### Computed effective hole mass and effective electron mass for crystals of space group Pmn2_1

For 8 crystals of space group Pmn2_1, the effective hole mass and effective electron mass were calculated with GLLB-SC using GPAW. The results are tabulated below. The geometries came from an earlier relaxation with PBEsol. Unlike the other columns, the mean atomic mass came from the formula rather than from the calculations.

| crystal | mean atomic mass (u) | hole mass (mₑ) | electron mass (mₑ) |
|---|---|---|---|
| CdHgS2 | 94 | 0.3 | 0.100 |
| ZnHgS2 | 83 | 0.3 | 0.133 |
| GeSnO4 | 43 | 1.8 | 0.250 |
| GaAlN2 | 31 | 0.7 | 0.274 |
| LiBiTeSe | 106 | 0.6 | 0.312 |
| Al2SbAs | 63 | 0.4 | 0.349 |
| SiGeO4 | 27 | 1.3 | 0.429 |
| TiGeO4 | 31 | 1.8 | 0.722 |

The 3 crystals that contain germanium had a mean effective hole mass of 1.6 mₑ. The others had a mean of 0.5 mₑ. The effective hole mass mostly fell as the mean atomic mass rose across the table. LiBiTeSe (mean atomic mass 106 u, effective hole mass 0.6 mₑ) and ZnHgS2 (mean atomic mass 83 u, effective hole mass 0.3 mₑ) did not fit: the crystal with the higher mean atomic mass had the larger effective hole mass.